## Table of ionisation energy, mean nearest-neighbour distance and electron affinity for films that contain potassium

For 6 films that contain potassium I computed ionisation energy, mean nearest-neighbour distance and electron affinity at the PBE+D3(BJ) level in SIESTA. The table gives the values.

| crystal | crystal structure | film | ionisation energy (eV) | mean nearest-neighbour distance (Å) | electron affinity (eV) |
|---|---|---|---|---|---|
| Rb2KCl3(110) | – | 8 Å, Rb at the surface | 5.015 | 3.309 | 0.323 |
| K5Sr2As3(100) | I4/mmm | 10.8 Å | 1.771 | 3.252 | 1.582 |
| KCl(110) | – | 8 Å, K at the surface | 5.280 | 3.247 | 0.738 |
| K3BrCl2(001) | Immm | 20.7 Å | 5.225 | 3.134 | 0.677 |
| KNa2Cl3(110) | – | 8 Å, Na at the surface | 5.845 | 3.064 | 2.339 |
| KCaCO3F(11-20) | P-6m2 | 10.2 Å | 5.557 | 1.784 | 1.167 |

- As a rule, the mean nearest-neighbour distance is smaller where the ionisation energy is higher, though not in every case.
- Rb2KCl3(110) and K5Sr2As3(100) are an exception. Rb2KCl3(110) has the higher ionisation energy (5.015 eV against 1.771 eV). Yet its mean nearest-neighbour distance is larger, at 3.309 Å against 3.252 Å.
- The largest mean nearest-neighbour distance in the table belongs to Rb2KCl3(110) (3.309 Å), the smallest to KCaCO3F(11-20) (1.784 Å).